Here we have 14 crystals of three elements, and the table gives their minimum direct gap and mean nearest-neighbour distance as we calculate them with PBEsol in VASP 6.6.1. Unlike the other columns, the mean atomic mass follows from the formula rather than from the calculations.

| crystal | minimum direct gap (eV) | mean nearest-neighbour distance (Å) | mean atomic mass (u) |
|---|---|---|---|
| CaWSe4 (I4_1/a) | 0.37 | 2.44 | 90.0 |
| Sn4SeS7 (R3m) | 0.84 | 2.58 | 64.9 |
| HgPdO2 (P2_1/c) | 1.05 | 2.02 | 84.8 |
| BaSr2Cl6 (P-6) | 4.43 | 3.01 | 58.4 |
| CaZrF6 (Fm-3m) | 6.98 | 2.04 | 30.7 |
| LiNbS3 (Amm2) | 0.93 | 2.29 | 39.2 |
| SrCd2As2 (P-3m1) | 0.19 | 2.80 | 92.5 |
| Sc3C2F (P-3m1) | 0.34 | 2.26 | 29.6 |
| Pb4Te3S (C2/m) | 0.57 | 3.08 | 155.5 |
| ZnGeO2 (Cmc2_1) | 2.07 | 1.90 | 42.5 |
| Al3B4N7 (R3m) | 3.82 | 1.62 | 15.9 |
| YInN2 (Pm) | 1.10 | 2.34 | 57.9 |
| MgCd2Se3 (I-4m2) | 1.08 | 2.60 | 81.0 |
| YNbO4 (I4_1/a) | 4.01 | 1.95 | 41.0 |

The mean nearest-neighbour distance runs from 1.62 Å for Al3B4N7 up to 3.08 Å for Pb4Te3S. The table shows a clear tendency. Crystals whose mean atomic mass is higher mostly have a mean nearest-neighbour distance that is larger too. Take CaWSe4 and BaSr2Cl6. The mean atomic mass of CaWSe4 is higher, 90.0 u against 58.4 u, but its mean nearest-neighbour distance, 2.44 Å, is smaller than that of BaSr2Cl6, 3.01 Å. Compare BaSr2Cl6 and YInN2. Their mean atomic mass is nearly equal (58.4 u and 57.9 u), while their mean nearest-neighbour distance is clearly apart (3.01 Å and 2.34 Å).